## A table of mean nearest-neighbour distance, surface energy, ionisation energy and minimum direct gap for films that contain hafnium

Each row of the table is one of 6 films that contain hafnium. The mean nearest-neighbour distance, surface energy, ionisation energy and minimum direct gap are given for each. The calculations used r2SCAN+rVV10 and were run in the unnamed plane-wave code.

```json
[
  {"crystal": "ThHfSi2O8(100)", "crystal structure": "I-4m2", "film": "3.4 Å", "mean nearest-neighbour distance (Å)": 1.7142, "surface energy (J/m²)": 1.169, "ionisation energy (eV)": 7.25, "minimum direct gap (eV)": 4.27},
  {"crystal": "HfGeO4(101)", "crystal structure": "I4_1/a", "film": "8.8 Å", "mean nearest-neighbour distance (Å)": 1.8109, "surface energy (J/m²)": 2.062, "ionisation energy (eV)": 6.46, "minimum direct gap (eV)": 4.06},
  {"crystal": "HfTiO4(100)", "crystal structure": "C2/m", "film": "10.3 Å", "mean nearest-neighbour distance (Å)": 1.9365, "surface energy (J/m²)": 1.267, "ionisation energy (eV)": 6.23, "minimum direct gap (eV)": 2.99},
  {"crystal": "HfO2(110)", "crystal structure": "P4_2/mnm", "film": "6.9 Å", "mean nearest-neighbour distance (Å)": 1.9847, "surface energy (J/m²)": 1.188, "ionisation energy (eV)": 7.82, "minimum direct gap (eV)": 4.52},
  {"crystal": "HfSnO4(010)", "crystal structure": "Cmmm", "film": "13.8 Å", "mean nearest-neighbour distance (Å)": 2.0130, "surface energy (J/m²)": 1.542, "ionisation energy (eV)": 7.67, "minimum direct gap (eV)": 2.55},
  {"crystal": "HfNiGe(110)", "crystal structure": "half-Heusler", "film": "8.2 Å", "mean nearest-neighbour distance (Å)": 2.4371, "surface energy (J/m²)": 2.629, "ionisation energy (eV)": 4.23, "minimum direct gap (eV)": 0.35}
]
```

In this set, HfO2(110) has the highest ionisation energy: 7.82 eV. HfNiGe(110) lies at the other end, with 4.23 eV. Now compare ionisation energy and minimum direct gap. Crystals with a higher ionisation energy mostly have a larger minimum direct gap as well. This is a tendency, not a strict rule. The trend does not hold for every pair. Compare HfSnO4(010) with HfGeO4(101). The ionisation energy of HfSnO4(010) is 7.67 eV, that of HfGeO4(101) is 6.46 eV. But the minimum direct gap of HfSnO4(010) is smaller, at 2.55 eV against 4.06 eV.